The table below lists the outward shift of the neighbours, maximum shift of a host atom and density of states near the Fermi level of 8 point defects in crystals that contain aluminium, all calculated with PBEsol in the unnamed plane-wave code.

| crystal | crystal structure | defect | mean outward shift of neighbours (Å) | max. shift of a host atom (Å) | DOS within 0.4 eV of the Fermi level (states/eV per atom) |
|---|---|---|---|---|---|
| ZnAl3C3 | R3m | Zn vacancy, cell of 27 atoms | 0.1 | 0.48 | 0.47 |
| ThAl4C4 | I4/m | Al vacancy, cell of 26 atoms | 0.1 | 0.18 | 0.40 |
| Zr5Al2C3 | R-3m | C vacancy (site 2 of 2), cell of 29 atoms | 0.1 | 0.07 | 0.44 |
| ScAl2 | cubic Laves | Al-on-Sc antisite, cell of 24 atoms | 0.0 | 0.11 | 0.52 |
| Ti6Al5Ga | C2/m | Al-on-Ti antisite (next to 6 Al, 2 Ga and 4 Ti), cell of 36 atoms | 0.0 | 0.07 | 0.80 |
| Ti3Al5Co4 | Pm | Al vacancy (site 2 of 5), cell of 23 atoms | 0.0 | 0.54 | 0.73 |
| Al6Co3NiRu2 | Pmmm | Al vacancy (next to 6 Al, 4 Co and 4 Ru), cell of 23 atoms | 0.0 | 0.07 | 0.70 |
| AlGa | Pm | Al vacancy (next to 8 Al and 4 Ga), cell of 31 atoms | -0.1 | 0.14 | 0.36 |

Of the crystals in the table, the Al-on-Ti antisite in Ti6Al5Ga has the highest density of states near the Fermi level (0.80 states/eV per atom) and the Al vacancy in AlGa the lowest density of states near the Fermi level (0.36 states/eV per atom). If you sort the crystals by outward shift of the neighbours, the density of states near the Fermi level jumps around without any clear trend. If you separate out the 3 crystals that contain carbon, their mean density of states near the Fermi level is 0.44 states/eV per atom, compared with 0.62 states/eV per atom for the rest.